Crystals of two elements and their maximum atomic spin moment and degree of spin polarisation near the Fermi level

For 13 crystals of two elements, we calculated the maximum atomic spin moment and degree of spin polarisation near the Fermi level with MS2, running GPAW. Here is what came out. For the geometry, we relied on structures relaxed earlier with PBEsol.

| crystal | structure | max. spin moment of an atom (μB) | degree of spin polarisation (%) |
|---|---|---|---|
| Fe3Pd | Cu3Au type | 2.812 | 72 |
| Fe3Sn | Fm-3m | 2.558 | 49 |
| Fe3Si | Fm-3m | 2.425 | 75 |
| FeAs | rock salt | 2.360 | 57 |
| GaFe3 | Cu3Au type | 2.342 | 17 |
| GaFe3 | Fm-3m | 2.279 | 50 |
| CoPt | CsCl type | 2.018 | 91 |
| MnMo | Cmmm | 1.592 | 30 |
| FeGe | P6/mmm | 1.410 | 34 |
| FeSi | P6/mmm | 1.393 | 43 |
| CoSi | CsCl type | 0.928 | 9 |
| AlCo | NiAs type | 0.811 | 31 |
| FeAs | NiAs type | 0.712 | 8 |

On the whole, the degree of spin polarisation near the Fermi level follows the maximum atomic spin moment upward, although some crystals may not fit the trend. Fe3Sn and CoPt go against this. The maximum atomic spin moment of Fe3Sn is larger (2.558 μB versus 2.018 μB), but its degree of spin polarisation near the Fermi level, 49 %, is lower than the 91 % of CoPt. None of the other crystals reaches the degree of spin polarisation near the Fermi level of CoPt, which is 91 %, and none goes below that of FeAs (NiAs type), which is 8 %. FeAs (rock salt) and GaFe3 (Cu3Au type) have almost the same maximum atomic spin moment (2.360 μB and 2.342 μB), but their degree of spin polarisation near the Fermi level differs clearly, 57 % against 17 %.